**Computed volume per atom and density for crystals of space group P-4m2**

Table 1 lists the volume per atom and density of 15 crystals of space group P-4m2, calculated at the PBEsol+D3 level with SIESTA. Mean atomic masses were taken from the formulas and are not results of the calculations.

```
crystal      volume per atom (Å³)  density (g/cm³)  mean atomic mass (u)
GaIn3Sb2As2                  29.9             5.61                 100.9
Cd2TeS                       28.5             5.60                  96.1
In2SbP                       29.6             5.37                  95.6
In4SbAsP2                    28.1             5.30                  89.7
Cd2SeS                       25.9             5.39                  84.0
In2AsP                       26.6             5.23                  83.9
In2AsN                       21.3             6.22                  79.6
AlInAs2                      25.3             4.78                  72.9
CsKNa2Se2                    34.7             3.00                  62.7
Ga2AsP                       21.4             4.77                  61.3
AlGa3P4                      20.2             3.69                  45.0
InAlN2                       12.8             5.52                  42.5
Al2AsP                       21.7             3.06                  40.0
GaAlN2                       10.9             4.76                  31.2
AlBP2                        15.8             2.63                  24.9
```

A larger volume per atom is, for most entries, accompanied by a higher mean atomic mass. One departure from this trend involves CsKNa2Se2 and In4SbAsP2: although the volume per atom of CsKNa2Se2 is larger (34.7 Å³ versus 28.1 Å³), its mean atomic mass, 62.7 u, is lower than that of In4SbAsP2, 89.7 u. Likewise, Al2AsP shows a larger volume per atom than In2AsN (21.7 Å³ and 21.3 Å³, respectively) but a mean atomic mass that is lower (40.0 u against 79.6 u). In2AsN and Al2AsP have nearly the same volume per atom (21.3 Å³ and 21.7 Å³) but clearly different mean atomic masses (79.6 u and 40.0 u). Among the crystals listed, the largest volume per atom is found for CsKNa2Se2, at 34.7 Å³, while GaAlN2 has the smallest, at 10.9 Å³.